We calculated the mean nearest-neighbour distance, Fermi velocity and density of states near the Fermi level of 7 crystals of two elements with LDA, running the calculations in CP2K. The table gathers the results. The mean atomic mass was not calculated in the usual sense. You can get it from the formula alone.

```
crystal,structure,mean nearest-neighbour distance (Å),mean atomic mass (u),mean Fermi velocity (×10⁵ m/s),DOS within 0.2 eV of the Fermi level (states/eV per atom)
BiSe,rock salt,3.02,143.98,10.722,0.7
YP2,P6/mmm,2.57,50.28,9.454,0.4
SnAs,I4mm,2.67,96.82,13.775,0.3
BiI,P6_3/mmc,3.14,167.94,5.135,1.0
CuN2,fluorite,2.04,30.52,6.717,0.3
MnCo,WC type,2.38,56.94,3.292,1.2
Cu2O,antifluorite,2.18,47.70,1.155,1.3
```

There is a tendency here, though not a strict law. A higher mean atomic mass generally goes with a larger mean nearest-neighbour distance. Not every pair follows this rule. MnCo has a higher mean atomic mass than YP2 (56.94 u against 50.28 u), yet its mean nearest-neighbour distance is smaller: 2.38 Å against 2.57 Å. Of all the crystals listed, BiI has the largest mean nearest-neighbour distance and CuN2 the smallest mean nearest-neighbour distance, with 3.14 Å and 2.04 Å.